For 9 crystals that contain nickel we calculated the longitudinal speed of sound, elastic constant C13 and formation energy with PET-OMat-S, using UPET 0.3.1, and the results are collected in the following table.

```
crystal       structure  longitudinal speed of sound (km/s)  C13 (GPa)  formation energy (eV/atom)
Al2NiAgRu          I4mm                               5.516      105.9                      -0.423
Ni2IrRuSi8       P4/mmm                               5.896      134.1                      -0.395
TiVMnNi            P4mm                               6.055      147.1                      -0.266
Fe3Co4Ni2Ge3      P-3m1                               4.760      100.8                      -0.139
In2Ni            I4/mcm                               3.191       43.6                      -0.120
FeNiAs4            R-3m                               4.912      111.7                      -0.083
Ni2BiAs           P-6m2                               3.838       92.7                      -0.077
MnFe4Ni3Pd2        P4mm                               5.593      149.4                      -0.039
NiRh5             P-6m2                               5.407      151.6                       0.058
```

The highest elastic constant C13 belongs to NiRh5 (151.6 GPa). The lowest elastic constant C13 belongs to In2Ni (43.6 GPa). On the whole, the elastic constant C13 goes up with the longitudinal speed of sound: where the longitudinal speed of sound is higher, the elastic constant C13 tends to be higher too. Ni2IrRuSi8 and NiRh5 go against this. Although Ni2IrRuSi8 has the higher longitudinal speed of sound of the two, 5.896 km/s against 5.407 km/s, its elastic constant C13 is lower, 134.1 GPa against 151.6 GPa. The longitudinal speed of sound is almost identical for Al2NiAgRu and MnFe4Ni3Pd2, 5.516 km/s against 5.593 km/s, yet their elastic constants C13 differ clearly, 105.9 GPa against 149.4 GPa.